### Crystals that contain indium compared by volume per atom and minimum direct gap

The table below lists the volume per atom and minimum direct gap of 10 crystals that contain indium, as calculated with MS2 in GPAW. The mean atomic mass needs no calculation of this kind, since it follows from the formula alone.

| crystal | structure | volume per atom (Å³) | mean atomic mass (u) | minimum direct gap (eV) |
|---|---|---|---|---|
| InBN2 | P-4m2 | 9.88 | 38.4 | 0.9 |
| InAgO2 | R-3m | 14.68 | 63.7 | 1.2 |
| InBN2 | P3m1 | 10.33 | 38.4 | 0.8 |
| Al3InAs4 | P-43m | 24.10 | 61.9 | 1.8 |
| Na2InCuP2 | P-4m2 | 19.47 | 47.7 | 0.4 |
| Al2InSb2As | P3m1 | 28.81 | 81.2 | 0.7 |
| InB3As4 | P-43m | 16.89 | 55.9 | 0.2 |
| ScInN2 | P-4m2 | 14.99 | 46.9 | 1.9 |
| ScAl2InN4 | P4mm | 10.32 | 33.7 | 1.1 |
| In4SeC2S | I-4 | 21.22 | 74.3 | 0.6 |

No crystal in the table exceeds Al2InSb2As in volume per atom, which reaches 28.81 Å³ there, and none falls below InBN2 (P-4m2), at 9.88 Å³. On the whole, the volume per atom is larger where the mean atomic mass is higher, though the tendency is not without exceptions. Compare InAgO2 with Na2InCuP2. The mean atomic mass of InAgO2 is 63.7 u, that of Na2InCuP2 47.7 u, and yet the volume per atom of InAgO2 (14.68 Å³) is smaller than that of Na2InCuP2 (19.47 Å³). These calculations cannot tell us whether every crystal listed can be made in practice, and several exist only on paper.